This table brings together 8 crystals that contain tellurium and their densities of states near the Fermi level. The numbers come from r2SCAN calculations run in GPAW. The mean atomic mass is not a result of the calculations. It follows directly from the formula.

| crystal | structure | DOS within 0.2 eV of the Fermi level (states/eV per atom) | mean atomic mass (u) |
|---|---|---|---|
| Hg2TeS | Fmmm | 0.44 | 140.2 |
| BiSb3Te4Se2 | Imm2 | 0.54 | 124.3 |
| GaIn3Te3Se | Cm | 0.40 | 109.5 |
| Hg2TeS | R3m | 0.06 | 140.2 |
| HfTiTe4 | Cmmm | 0.22 | 122.8 |
| Ti4TeS3 | P-6m2 | 0.62 | 51.9 |
| Cu3BiTe4 | I-42m | 0.55 | 113.8 |
| GeTe2 | rutile | 0.77 | 109.3 |

No crystal here goes above the density of states near the Fermi level of GeTe2, which is 0.77 states/eV per atom, or below that of Hg2TeS (R3m), which is 0.06 states/eV per atom. A higher mean atomic mass mostly goes with a lower density of states near the Fermi level in this table, although the trend is not strict. Not all crystals follow this pattern. The mean atomic mass is higher for Hg2TeS (Fmmm) (140.2 u) than for HfTiTe4 (122.8 u), whereas the density of states near the Fermi level of Hg2TeS (Fmmm) (0.44 states/eV per atom) is higher than that of HfTiTe4 (0.22 states/eV per atom). The mean atomic mass of BiSb3Te4Se2, 124.3 u, is very close to that of HfTiTe4, 122.8 u. Their density of states near the Fermi level is not: 0.54 states/eV per atom for BiSb3Te4Se2 and 0.22 states/eV per atom for HfTiTe4.